Density of states near the Fermi level and degree of spin polarisation near the Fermi level of crystals of space group P6_3/mmc

The table lists density of states near the Fermi level and degree of spin polarisation near the Fermi level for 7 crystals of space group P6_3/mmc. All values were calculated with rev-vdW-DF2 in VASP 6.6.1.

| crystal | DOS within 0.2 eV of the Fermi level (states/eV per atom) | degree of spin polarisation (%) |
|---|---|---|
| VS2 | 0.561 | 35 |
| V2SbTe2 | 0.808 | 52 |
| Mn2PbP2 | 0.641 | 35 |
| Mn2BiP2 | 0.762 | 47 |
| VTe2 | 0.430 | 36 |
| Mn2SbP2 | 0.602 | 25 |
| Cr2SbTe2 | 0.366 | 55 |

Sorting by density of states near the Fermi level does not put the degree of spin polarisation near the Fermi level in any clear order. For density of states near the Fermi level, the top value is 0.808 states/eV per atom, for V2SbTe2. The bottom value is 0.366 states/eV per atom, for Cr2SbTe2.